Calculated densities of states near the Fermi level of crystals that contain indium

For 6 crystals that contain indium we calculated the densities of states near the Fermi level with revPBE+D3(BJ), using CP2K 2026.2, and collected the results in the table below. The crystal structures were relaxed beforehand with a different method, PBE. Keep in mind that the mean atomic mass is fixed by the formula alone and is not a calculated result.

```
crystal,structure,DOS within 0.2 eV of the Fermi level (states/eV per atom),mean atomic mass (u)
In2SbAs,R-3m,0.54,107
In5Sb3N2,I-4m2,0.37,97
In2SbP,R-3m,0.49,96
In2SbN,R-3m,0.43,91
Ga2In3As3N2,R3m,0.16,74
GaInAsN,P3m1,0.30,68
```

As a rule, the mean atomic mass is higher where the density of states near the Fermi level is higher. This is a tendency, not a strict law. Compare In2SbP with In5Sb3N2. Although In2SbP has the higher density of states near the Fermi level (0.49 states/eV per atom, against 0.37 states/eV per atom), its mean atomic mass of 96 u is lower than the 97 u of In5Sb3N2. Of the crystals listed, In2SbAs has the highest density of states near the Fermi level (0.54 states/eV per atom) and Ga2In3As3N2 the lowest (0.16 states/eV per atom).